**Table of elastic constant C12, volume per atom, elastic constant C13 and elastic constant C33 for crystals that contain germanium**

The table below lists the elastic constant C12, volume per atom, elastic constant C13 and elastic constant C33 of 12 crystals that contain germanium, calculated with PBE in the unnamed plane-wave code.

| crystal | structure | C12 (GPa) | volume per atom (Å³) | C13 (GPa) | C33 (GPa) |
|---|---|---|---|---|---|
| SiGeO4 | P-42_1m | 149.87 | 8.9 | 165.9 | 593.50 |
| LiGe2BiO6 | P4/mmm | 102.91 | 10.9 | 130.4 | 258.12 |
| Hf2GeN4 | I-42d | 141.88 | 13.0 | 81.9 | 257.66 |
| GeSn5N8 | I-4 | 83.44 | 14.7 | 69.2 | 132.00 |
| Ge3Sn3N8 | R3 | 74.64 | 13.5 | 65.8 | 265.41 |
| Ba2MoGeO6 | P4/mmm | 77.31 | 13.4 | 58.8 | 137.11 |
| Si2Ge | P3m1 | 41.00 | 21.4 | 32.1 | 171.95 |
| Ge3Pb | P-4m2 | 21.14 | 28.5 | 31.9 | 68.28 |
| Ge2Sn3C | P3m1 | 36.67 | 25.3 | 29.2 | 122.19 |
| Ge3Sb4 | P6_3/m | 17.92 | 34.6 | 22.2 | 51.73 |
| GeSe2 | I-42d | -0.55 | 29.6 | 14.8 | 29.76 |
| Cs2RbGe3I9 | P-3m1 | 10.19 | 42.9 | 12.8 | 28.54 |

As a tendency, a crystal with a higher elastic constant C13 has a smaller volume per atom. GeSn5N8 and Ba2MoGeO6 go against this tendency. The elastic constant C13 is 69.2 GPa for GeSn5N8 and 58.8 GPa for Ba2MoGeO6, so it is higher for GeSn5N8, but the volume per atom of GeSn5N8 is larger: 14.7 Å³ compared with 13.4 Å³. On average, the volume per atom is 11.1 Å³ for the 3 crystals that contain oxygen. For the remaining crystals it is 24.8 Å³.